# Films that contain nickel: density of states near the Fermi level and work function

This table contains 9 films that contain nickel together with their density of states near the Fermi level and work function, each calculated with rev-vdW-DF2 as implemented in VASP. Atomic positions and cell parameters were taken from earlier relaxations with PBEsol.

```
crystal          crystal structure                     film  DOS within 0.2 eV of the Fermi level (states/eV per atom)  work function (eV)
CoNiSi2(010)                Pmc2_1                   11.5 Å                                                      0.491                4.48
Al4Ni3(110)                   C2/m                    3.6 Å                                                      0.634                4.48
LuNi2B2C(100)               I4/mmm                    6.9 Å                                                      0.503                4.53
Al3CoNi2(10-10)              P-3m1                   17.5 Å                                                      0.637                4.62
Ni2SiGe(110)                Pmc2_1                    8.7 Å                                                      0.372                4.83
NiRh2(110)                       –   8 Å, Ni at the surface                                                      1.732                4.87
MnFeNiPt(110)                 P4mm                   11.4 Å                                                      0.841                4.91
Co3Ni2Pt(001)                    –  10 Å, Co at the surface                                                      1.338                4.98
CoNi(001)                    Fd-3m                    5.2 Å                                                      1.496                5.10
```

In general, the work function is larger where the density of states near the Fermi level is higher. An exception is Al4Ni3(110): its density of states near the Fermi level is higher than that of Ni2SiGe(110) (0.634 states/eV per atom against 0.372 states/eV per atom), yet its work function is smaller (4.48 eV against 4.83 eV). Likewise, the density of states near the Fermi level of NiRh2(110) (1.732 states/eV per atom) is higher than that of Co3Ni2Pt(001) (1.338 states/eV per atom), while the work function of NiRh2(110) (4.87 eV) is smaller than that of Co3Ni2Pt(001) (4.98 eV).